Crystals that contain sulfur: band gap and effective electron mass

For 7 crystals that contain sulfur, the table gives the band gap and effective electron mass. These are calculated values, obtained with PW91 in FLEUR MaX-R8.1. The crystal structures were relaxed beforehand with PBE, a different method from the one used for the values here. Unlike the other columns, the mean atomic mass comes from the formula alone and needs no calculation.

| crystal | mean atomic mass (u) | band gap (eV) | electron mass (mₑ) |
|---|---|---|---|
| ZnBe3TeSe2S (Cm) | 51.3 | 1.76 | 0.297 |
| ScBiSO2 (I4mm) | 63.6 | 1.70 | 0.502 |
| KSbS2 (R-3m) | 56.2 | 0.96 | 0.247 |
| CaPbS2 (P4/mmm) | 77.8 | 0.77 | 0.160 |
| Zn3HgS4 (P3m1) | 65.6 | 0.77 | 0.122 |
| Pb2SeS (Pmm2) | 131.4 | 0.46 | 0.127 |
| Cd4TeS3 (Pmm2) | 84.2 | 0.35 | 0.079 |

At 1.76 eV, ZnBe3TeSe2S tops the table in band gap, while Cd4TeS3 sits at the bottom with 0.35 eV. By and large, the band gap and the mean atomic mass move in opposite directions here: where the band gap is larger, the mean atomic mass is usually lower. ScBiSO2 runs against this trend. Its band gap is larger than that of KSbS2 (1.70 eV against 0.96 eV), yet its mean atomic mass is higher (63.6 u against 56.2 u).